Volume per atom and density of crystals that contain sulfur

The volume per atom and density shown for these 16 crystals that contain sulfur come from PET-OMat-S calculations run in UPET. No calculation is needed for the mean atomic mass, which the formula fixes.

| crystal | structure | volume per atom (Å³) | density (g/cm³) | mean atomic mass (u) |
|---|---|---|---|---|
| CuHgTeS | R3m | 25.5 | 6.886 | 105.9 |
| TaAgS3 | Cmcm | 18.9 | 6.782 | 77.0 |
| ZnCdHg4S6 | Cm | 25.6 | 6.344 | 97.7 |
| Hg2S | Pn-3m | 38.8 | 6.186 | 144.4 |
| CdHgS2 | Pmn2_1 | 26.6 | 5.888 | 94.3 |
| Zn2Cd2Hg2Se3S3 | Pc | 26.1 | 5.771 | 90.8 |
| Cd2Sn4Se3S3 | P2/m | 25.1 | 5.684 | 86.1 |
| MgPbS2 | P4/mmm | 23.2 | 5.298 | 73.9 |
| GaCuTeS | Aem2 | 23.5 | 5.170 | 73.2 |
| Cd3Cu3SeS5 | Cm | 22.1 | 4.798 | 63.9 |
| Mg5Hg3Se4S4 | R3m | 26.4 | 4.590 | 73.0 |
| GeSb2S4 | I-4m2 | 23.5 | 4.487 | 63.5 |
| Zn4CdSeS4 | R3m | 21.9 | 4.398 | 58.1 |
| Zn4SeS3 | Pmm2 | 21.0 | 4.314 | 54.6 |
| Li3SeS2 | P4/mmm | 16.1 | 2.817 | 27.3 |
| Na2S | Pnma | 21.8 | 1.985 | 26.0 |

At 6.886 g/cm³, the density of CuHgTeS is the highest in the table. That of Na2S, at 1.985 g/cm³, is the lowest. A higher density mostly goes with a higher mean atomic mass. One exception is TaAgS3. It has a higher density than CdHgS2, 6.782 g/cm³ against 5.888 g/cm³, but a lower mean atomic mass, 77.0 u against 94.3 u. Density equals the mean atomic mass divided by the volume per atom. For CdHgS2 the volume per atom is 26.6 Å³, against 18.9 Å³ for TaAgS3, which outweighs its heavier atoms and makes CdHgS2 the less dense crystal. The 6 crystals that contain mercury have a mean density of 5.944 g/cm³. The others average 4.573 g/cm³.